## Calculated effective hole masses for crystals that contain cadmium

Calculations with PBE in GPAW 26.7.0 give the effective hole masses shown here. The set holds 8 crystals that contain cadmium. All structures come from an earlier relaxation with LDA. The mean atomic mass is not a calculated result. It follows from the formula.

```
crystal,structure,hole mass (mₑ),mean atomic mass (u)
Mg2ZnCdO4,P3m1,1.1,36.3
VCd2AsO7,C2/m,1.9,42.1
ZrTiCd2S2O4,I4mm,1.1,49.2
Zn8Cd2TeSe4S5,Pm,0.3,67.6
Zn5CdTeSe3S2,Cm,0.3,72.3
Zn8Cd2Te3Se4S3,Pm,0.4,77.1
Zn5CdTe3Se3,Cm,0.2,88.3
CdSe,wurtzite,0.2,95.7
```

Look at effective hole mass and mean atomic mass side by side. A larger effective hole mass usually comes with a lower mean atomic mass. Take Zn8Cd2Te3Se4S3 and Zn8Cd2TeSe4S5. Zn8Cd2Te3Se4S3 has the larger effective hole mass, 0.4 mₑ against 0.3 mₑ. But its mean atomic mass is higher, 77.1 u against 67.6 u. Group the crystals by whether they contain selenium. There are 5 that do, with a mean effective hole mass of 0.3 mₑ. The others have a mean of 1.4 mₑ.